### Results for point defects in crystals that contain carbon: gap between filled and empty levels and maximum shift of a host atom

Here are the gap between filled and empty levels and maximum shift of a host atom I got for 6 point defects in crystals that contain carbon. All values were calculated in Quantum ESPRESSO with PBE.

| crystal | crystal structure | defect | gap between filled and empty levels (eV) | max. shift of a host atom (Å) |
|---|---|---|---|---|
| TiSiC2 | P3m1 | C vacancy (site 8 of 8), cell of 47 atoms | 0.0 | 0.10 |
| SiPbC2 | R3m | Li interstitial, −1% biaxial strain in the (0001) plane, cell of 29 atoms | 0.0 | 0.10 |
| C | diamond | C vacancy, cell of 31 atoms | 0.0 | 0.12 |
| ScAlCS | Pmm2 | Al-on-Sc antisite, cell of 32 atoms | 0.7 | 0.13 |
| SiC | wurtzite | C-on-Si antisite, cell of 36 atoms | 2.2 | 0.21 |
| CO2 | P4_12_12 | C interstitial, cell of 25 atoms | 3.2 | 1.08 |

Crystals with a larger maximum shift of a host atom mostly had a larger gap between filled and empty levels as well.